The table lists the change in volume per atom and substitution energy of 10 point defects in crystals that contain carbon, calculated with MACE-MPA-0 in MACE.

| crystal | crystal structure | defect | change in volume (%) | substitution energy (eV) |
|---|---|---|---|---|
| Si5SnC6 | Cm | Al-doped, cell of 48 atoms | -1.2 | -2.34 |
| Ge3C | R3m | Sb-doped, cell of 48 atoms | 1.2 | 0.55 |
| HfSi5C6 | Pm | N-doped, cell of 24 atoms | -0.7 | -1.55 |
| Ti8CN3 | Cmmm | O-doped, cell of 24 atoms | 0.2 | -1.63 |
| Ti3NbCN3 | R3m | Mn-doped, cell of 32 atoms | 0.2 | 3.24 |
| SiC | P6_3mc | Sb-doped, +1.2% biaxial strain in the (0001) plane, cell of 32 atoms | 1.5 | 3.65 |
| Ge7C | P-43m | As-doped, cell of 32 atoms | 4.6 | -2.10 |
| Ti2CN | P4/mmm | W-doped, cell of 32 atoms | -0.1 | 1.78 |
| Hf2Ti2CN3 | P4/mmm | S-doped, cell of 32 atoms | 2.8 | 0.35 |
| Zr3VC4 | Pm-3m | Sc-doped, cell of 32 atoms | 2.0 | -1.53 |

- As-doped Ge7C has the largest change in volume per atom (4.6 %) and Al-doped Si5SnC6 the smallest change in volume per atom (-1.2 %).
- Knowing the change in volume per atom of a crystal here says little about its substitution energy.
- The mean change in volume per atom is -0.1 % among the 3 crystals that contain silicon and 1.6 % among the rest.

Each defect is neutral, and its energy assumes that atoms are exchanged with the pure elements.